### Computed values of Debye temperature, longitudinal speed of sound and effective electron mass for crystals of space group C2/m

The table lists the Debye temperature, longitudinal speed of sound and effective electron mass of 18 crystals of space group C2/m, all calculated with PBEsol in VASP.

```
crystal,elastic Debye temperature (K),longitudinal speed of sound (km/s),electron mass (mₑ)
AlIn4N5,553.1,6.600,0.111
GeSn3O8,555.2,6.941,0.180
Y2ScGaN4,567.2,7.179,0.271
Li2LuBiS4,285.5,4.042,0.362
NaLi5Br2Cl4,333.7,4.570,0.407
NaLiAl2O4,860.2,8.975,0.436
Li2AlGaO4,752.8,7.854,0.470
Sc2Sn2O7,398.2,6.036,0.472
Ca2TaBiO6,400.9,5.651,0.475
ScAl2Ag3O6,440.4,6.141,0.510
Lu2ScAlO6,453.8,5.974,0.545
Al2InCu3O6,505.0,6.629,0.593
Al2GaCu3O6,563.9,7.073,0.599
Ta2O5,260.9,4.122,0.723
TiMoN2O2,552.1,7.755,0.877
LiCo2AgO4,318.8,5.231,0.898
Sc2Si2O7,682.5,8.829,1.905
Ca2Nb2O7,382.7,6.045,2.365
```

Sorting the crystals by Debye temperature did not bring the effective electron masses into any clear order. Of the crystals in the table, Ca2Nb2O7 had the largest effective electron mass, at 2.365 mₑ, and AlIn4N5 the smallest, at 0.111 mₑ.